## Maximum zone-centre phonon frequency without LO shift and density of crystals of space group Cm

For this table we took 10 crystals of space group Cm and ran MACE-MPA-0 calculations in MACE to get their maximum zone-centre phonon frequency without LO shift and density. The mean atomic mass column came from the formulas, not from the calculations.

| crystal | max. phonon at Γ, no LO shift (cm⁻¹) | density (g/cm³) | mean atomic mass (u) |
|---|---|---|---|
| Sc2TiGeO7 | 858.2 | 3.7 | 29.3 |
| Zn6Al3GaO12 | 741.4 | 5.0 | 33.4 |
| Cs2Na2Sb2O5 | 678.4 | 3.7 | 57.8 |
| Si7Ge5 | 399.4 | 3.6 | 46.6 |
| Al5InAs5P | 385.5 | 3.8 | 54.6 |
| Al2InSb2As | 313.4 | 4.6 | 81.2 |
| In5As4P | 298.0 | 5.2 | 90.5 |
| In6As5P | 295.2 | 5.2 | 91.2 |
| Na3Li2Ag3Se4 | 249.2 | 4.1 | 60.2 |
| CuAgGeSe3 | 244.4 | 5.5 | 80.2 |

The highest maximum zone-centre phonon frequency without LO shift in the table belonged to Sc2TiGeO7 (858.2 cm⁻¹), and the lowest maximum zone-centre phonon frequency without LO shift belonged to CuAgGeSe3 (244.4 cm⁻¹). There was a rough trend the other way round: a higher maximum zone-centre phonon frequency without LO shift tended to come with a lower mean atomic mass. An exception we marked was Al2InSb2As. Its maximum zone-centre phonon frequency without LO shift of 313.4 cm⁻¹ was higher than the 249.2 cm⁻¹ of Na3Li2Ag3Se4, but its mean atomic mass of 81.2 u came out higher than the 60.2 u of Na3Li2Ag3Se4. Likewise, when we put In5As4P next to CuAgGeSe3, In5As4P had the higher maximum zone-centre phonon frequency without LO shift at 298.0 cm⁻¹ compared with 244.4 cm⁻¹, but for mean atomic mass it was the other way round from what the trend suggested, with 90.5 u for In5As4P being higher than 80.2 u for CuAgGeSe3. The 3 crystals that contain oxygen had a mean maximum zone-centre phonon frequency without LO shift of 759.3 cm⁻¹, compared with 312.2 cm⁻¹ for the others.